**Maximum zone-centre phonon frequency without LO shift and elastic constant C33 of crystals of space group R3**

Listed below are the maximum zone-centre phonon frequency without LO shift and elastic constant C33 of 10 crystals of space group R3, as calculated with PET-OMat-S in UPET.

| crystal | max. phonon at Γ, no LO shift (cm⁻¹) | C33 (GPa) |
|---|---|---|
| LiHf2FeO6 | 690.12 | 211.8 |
| ScAlBi2O6 | 671.34 | 168.1 |
| HfFe2PbO6 | 624.76 | 176.2 |
| TiV2RuO6 | 611.62 | 275.0 |
| TiFe2BiO6 | 610.48 | 166.4 |
| V2IrRuO6 | 592.76 | 238.2 |
| NiCuSn2O6 | 570.10 | 193.9 |
| ZrTi2MnO6 | 518.07 | 224.2 |
| Fe3PdIr3 | 228.02 | 351.4 |
| CoAuSn2 | 225.68 | 170.4 |

Of all entries, Fe3PdIr3 has the highest elastic constant C33 (351.4 GPa) and TiFe2BiO6 the lowest (166.4 GPa). Sorting the entries by elastic constant C33 does not put them in any recognisable order of maximum zone-centre phonon frequency without LO shift. With elastic constant C33 values of 168.1 GPa and 170.4 GPa, ScAlBi2O6 and CoAuSn2 are almost alike in this respect. Their maximum zone-centre phonon frequency without LO shift, however, differs clearly, at 671.34 cm⁻¹ and 225.68 cm⁻¹.